**Minimum optical phonon frequency, effective electron mass and minimum direct gap for a set of crystals of three elements**

In this example we computed the minimum optical phonon frequency, effective electron mass and minimum direct gap of 11 crystals of three elements. Every calculation used PBEsol and was run in the unnamed plane-wave code.

```
crystal	min. optical phonon at Γ (cm⁻¹)	electron mass (mₑ)	minimum direct gap (eV)
Y2Cl3F3 (P-6m2)	-152.92	0.98	4.1
ScTaO4 (P-4m2)	-128.71	0.65	3.0
Cu4SeO (P-43m)	-33.50	0.51	1.1
LaSbO4 (Pbcn)	46.42	0.55	3.1
HfSiO4 (F-43m)	49.37	0.65	4.9
Sr3Si2As4 (C2/c)	52.17	0.41	0.8
WSnO5 (Cm)	55.23	1.65	2.1
Ba2SrF6 (P-3m1)	59.52	0.49	6.8
Hf2GeN4 (I-42d)	78.44	0.49	1.5
ZrCdO3 (R3c)	86.01	0.41	2.6
GaIn3O6 (R3)	125.78	0.16	1.4
```

Next we compared the minimum optical phonon frequency with the effective electron mass. Crystals with a higher minimum optical phonon frequency mostly had a smaller effective electron mass, though not in every case. The trend breaks for WSnO5 and Cu4SeO. Although the minimum optical phonon frequency of WSnO5 is higher (55.23 cm⁻¹, compared with -33.50 cm⁻¹ for Cu4SeO), the effective electron mass of WSnO5 is larger (1.65 mₑ, compared with 0.51 mₑ). As a reminder for beginners, the negative entries in the phonon table were not real negative frequencies. They marked imaginary frequencies, and these told us that the structure was unstable in this form.